# Crystals of space group Pmmm: calculated density and mean nearest-neighbour distance

Using SIESTA with AM05, I obtained density and mean nearest-neighbour distance for 17 crystals of space group Pmmm. These are listed in the table. The mean atomic mass is not a result of the calculations. It follows directly from the formula.

| crystal | density (g/cm³) | mean nearest-neighbour distance (Å) | mean atomic mass (u) |
|---|---|---|---|
| ZrSiGe2O8 | 5.34 | 1.89 | 33 |
| ZrTiH2 | 5.22 | 1.91 | 35 |
| SiGeSn2O8 | 5.97 | 1.92 | 39 |
| Hf2TiNbN4 | 10.69 | 2.19 | 69 |
| Zr2TiNbN4 | 7.18 | 2.20 | 47 |
| Hf3TiN4 | 12.10 | 2.20 | 80 |
| HfGe3F10 | 5.86 | 2.24 | 42 |
| Sr3HfF10 | 5.68 | 2.29 | 45 |
| NbV2WGe8 | 8.89 | 2.66 | 80 |
| NbWMo2Ge8 | 9.55 | 2.69 | 87 |
| Ti2ZnSi | 5.48 | 2.70 | 47 |
| Ta2NbWGe8 | 10.76 | 2.73 | 102 |
| Ta2ZnSi | 12.41 | 2.76 | 114 |
| Hf2NbWGe8 | 10.25 | 2.76 | 101 |
| LiLaCdSb2 | 6.52 | 3.00 | 100 |
| CsSnBr2Cl | 4.02 | 3.08 | 89 |
| CsSnIBrCl | 4.11 | 3.13 | 99 |

The largest value of mean nearest-neighbour distance in this set, 3.13 Å, is that of CsSnIBrCl. The smallest, 1.89 Å, is that of ZrSiGe2O8. In most cases I see a larger mean nearest-neighbour distance go along with a higher mean atomic mass.

This does not hold for Ta2NbWGe8 and CsSnBr2Cl. Although Ta2NbWGe8 has the higher mean atomic mass (102 u against 89 u), its mean nearest-neighbour distance of 2.73 Å is smaller than that of CsSnBr2Cl, 3.08 Å. Comparing Ta2ZnSi with CsSnIBrCl gives another exception. Ta2ZnSi has the higher mean atomic mass, 114 u compared with 99 u. Its mean nearest-neighbour distance, however, is smaller, with 2.76 Å for Ta2ZnSi and 3.13 Å for CsSnIBrCl.